Table of volumes per atom for crystals of three elements

The volumes per atom in this table rest on calculations with SevenNet-l3i5+D3(BJ) in SevenNet and cover 11 crystals of three elements. The formula gives the mean atomic mass directly. It is not an outcome of the calculations.

```
crystal,mean atomic mass (u),volume per atom (Å³)
Mg3ZnO4 (P-6m2),25.3,11.2
Si3SnO8 (Immm),27.6,8.9
KSbO3 (R-3),41.8,15.6
Rb2PdF6 (Fm-3m),43.5,17.6
RbYO2 (R-3m),51.6,17.2
Zn4CdS5 (P3m1),53.4,20.6
Zr3HfS8 (P-42m),59.1,20.5
Hf3TiO8 (I-42m),59.3,10.8
BaPbO2 (Pmc2_1),94.1,20.2
MgB2I8 (P-3m1),96.5,38.7
Sb2TeSe2 (R3m),105.8,27.7
```

A larger volume per atom generally goes along with a higher mean atomic mass in this table, although the trend is not strict. One exception involves Rb2PdF6 and Hf3TiO8. The volume per atom of Rb2PdF6 (17.6 Å³) exceeds that of Hf3TiO8 (10.8 Å³), while its mean atomic mass (43.5 u) is lower than that of Hf3TiO8 (59.3 u). A mean volume per atom of 14.0 Å³ holds for the 6 crystals that contain oxygen, against 25.0 Å³ for the rest. With volumes per atom of 20.6 Å³ and 20.2 Å³, Zn4CdS5 and BaPbO2 are close in volume per atom. Their mean atomic masses, 53.4 u and 94.1 u, are not. At 38.7 Å³, the volume per atom of MgB2I8 is the largest in the table. The smallest volume per atom belongs to Si3SnO8, with 8.9 Å³.